Maximum atomic spin moment and density of states near the Fermi level across crystals of space group P6/mmm

The table below lists 17 crystals of space group P6/mmm with their maximum atomic spin moment and density of states near the Fermi level, all of them calculated with WC in FLEUR MaX-R8.1. Before any of this, the structures had been relaxed with a different method, PBEsol.

| crystal | max. spin moment of an atom (μB) | DOS within 0.2 eV of the Fermi level (states/eV per atom) |
|---|---|---|
| GdCo5 | 6.8 | 1.62 |
| GdRh5 | 6.9 | 1.24 |
| YIn2Ru3 | 0.6 | 1.08 |
| YRu3Pb2 | 0.2 | 1.07 |
| YRu3Sn2 | 0.2 | 1.03 |
| YNi5 | 0.3 | 1.02 |
| Mn3ZnGe2 | 1.5 | 0.98 |
| GdFe5 | 6.8 | 0.94 |
| Li3LaMn2 | 3.3 | 0.91 |
| YFe5 | 2.0 | 0.90 |
| LaMn2Ni3 | 2.9 | 0.82 |
| LaMn2Ag3 | 3.5 | 0.82 |
| CdCo | 1.4 | 0.75 |
| FeGe | 1.3 | 0.75 |
| Mn3CdGe2 | 2.3 | 0.68 |
| FeB2 | 0.6 | 0.65 |
| GdCu5 | 7.0 | 0.59 |

For GdRh5 and GdCu5 the maximum atomic spin moment barely differs (6.9 μB, 7.0 μB), whereas the density of states near the Fermi level clearly does (1.24 states/eV per atom, 0.59 states/eV per atom). As far as this table goes, the maximum atomic spin moment and the density of states near the Fermi level have no clear connection. If you split the table, the 4 crystals that contain gadolinium come to a mean maximum atomic spin moment of 6.9 μB, and the rest to 1.5 μB.